The following table contains calculated volume per atom, maximum zone-centre phonon frequency without LO shift and density for 16 crystals that contain magnesium. The calculations were done with PET-OMat-S in UPET 0.3.1.

```
crystal        structure  volume per atom (Å³)  max. phonon at Γ, no LO shift (cm⁻¹)  density (g/cm³)
NaMgCuTe2          P-4m2                  28.3                                279.18             4.30
MgMnO3            I4/mcm                   9.9                                790.13             4.27
GdMgHgPt           F-43m                  21.5                                180.28            11.16
Mg2Pt       antifluorite                  20.7                                267.84             6.53
MgCd2Se2S          P-3m1                  21.8                                270.36             5.57
Mg3HgSe2S2          Cmm2                  25.9                                317.80             3.98
MgAu2SiS4         Pmn2_1                  23.4                                496.54             5.09
MgAuPd2         P4_2/mmc                  16.3                                307.41            11.04
Mg3Cd3TeS5          P3m1                  26.1                                367.62             3.70
LiMgSn      half-Heusler                  21.9                                374.50             3.79
MgO             wurtzite                  12.2                                516.16             2.74
Mg2AgGe            F-43m                  19.5                                232.77             4.88
Mg2ZnCdSe4          P3m1                  26.9                                307.00             4.19
MgRuAs2              R3m                  23.7                                271.05             4.83
Ac4MgHgGe2          R-3m                  31.6                                181.62             8.39
Mg5HgS6             P3m1                  23.7                                381.39             3.00
```

The maximum zone-centre phonon frequency without LO shift ranges from 180.28 cm⁻¹ for GdMgHgPt to 790.13 cm⁻¹ for MgMnO3. Looking at the densities and maximum zone-centre phonon frequencies without LO shift together, a higher density is mostly accompanied by a lower maximum zone-centre phonon frequency without LO shift. This does not hold for MgAu2SiS4 and Mg2ZnCdSe4. Although the density of MgAu2SiS4 is higher (5.09 g/cm³ compared with 4.19 g/cm³), its maximum zone-centre phonon frequency without LO shift of 496.54 cm⁻¹ is higher than the 307.00 cm⁻¹ of Mg2ZnCdSe4. Although their densities are almost equal, at 4.27 g/cm³ for MgMnO3 and 4.19 g/cm³ for Mg2ZnCdSe4, the maximum zone-centre phonon frequency without LO shift differs clearly: 790.13 cm⁻¹ against 307.00 cm⁻¹.